Listed below are the Fermi velocity and density of states near the Fermi level of 7 crystals that contain lead. The values were calculated with VASP at the r2SCAN+rVV10 level. The geometries used here were obtained from an earlier relaxation with rev-vdW-DF2. It is not shown by such calculations that all of these crystals can be produced, and several are known only from theory.

```
crystal,mean Fermi velocity (×10⁵ m/s),DOS within 0.2 eV of the Fermi level (states/eV per atom)
ZnPbSeS (Amm2),3.31,0.21
SiPb2C (P-6m2),4.08,0.68
SiPbN2 (P-6m2),4.51,0.56
TiPbSeC (P3m1),6.22,0.41
VPbAsN (P3m1),6.63,0.41
ZrPbAsN (P3m1),7.58,0.38
HfPbAsN (P3m1),8.32,0.34
```

Within this table, the Fermi velocity shows no systematic dependence on the density of states near the Fermi level.